Using VASP with PBEsol+U, we calculated the density of states near the Fermi level and maximum atomic spin moment of 6 crystals that contain vanadium, and the results are collected in the table. All crystal structures had been relaxed with r2SCAN before these calculations.

| crystal | structure | DOS within 0.2 eV of the Fermi level (states/eV per atom) | max. spin moment of an atom (μB) |
|---|---|---|---|
| VO2 | rutile | 0.550 | 1.17 |
| TaV2MoO6 | R3 | 0.208 | 1.83 |
| VO2 | P4_2/mnm | 0.623 | 1.19 |
| La2TiVO6 | Fm-3m | 0.131 | 2.27 |
| V2O3 | R-3c | 0.073 | 1.93 |
| LaVO3 | R-3c | 0.586 | 1.86 |

At 0.623 states/eV per atom, the density of states near the Fermi level of VO2 (P4_2/mnm) is the highest listed. V2O3 sits at the other end with 0.073 states/eV per atom. In general, a larger maximum atomic spin moment goes with a lower density of states near the Fermi level in this table.

Consider VO2 (P4_2/mnm) and VO2 (rutile). Although the maximum atomic spin moment of VO2 (P4_2/mnm) is larger (1.19 μB against 1.17 μB), its density of states near the Fermi level is higher: 0.623 states/eV per atom against 0.550 states/eV per atom. TaV2MoO6 and LaVO3 have nearly the same maximum atomic spin moment (1.83 μB and 1.86 μB) but clearly different density of states near the Fermi level: 0.208 states/eV per atom against 0.586 states/eV per atom.